# Table of computed formation energy and lattice parameter a for crystals of space group Pnma that contain nickel

This table collects the calculated formation energy and lattice parameter a of 7 crystals of space group Pnma that contain nickel. SevenNet 0.13.0 serves for all calculations, which use SevenNet-0.

| crystal | formation energy (eV/atom) | a (Å) |
|---|---|---|
| Ni2Si | −0.565 | 4.96 |
| Ni2Ge | −0.327 | 5.16 |
| NiSi | −0.516 | 5.17 |
| Ni3B | −0.284 | 5.20 |
| NiGe | −0.309 | 5.24 |
| TiNiSi | −0.885 | 6.15 |
| YNi | −0.445 | 7.12 |

We find no clear trend linking the lattice parameter a to the formation energy across these crystals. The lattice parameter a ranges from 4.96 Å for Ni2Si to 7.12 Å for YNi.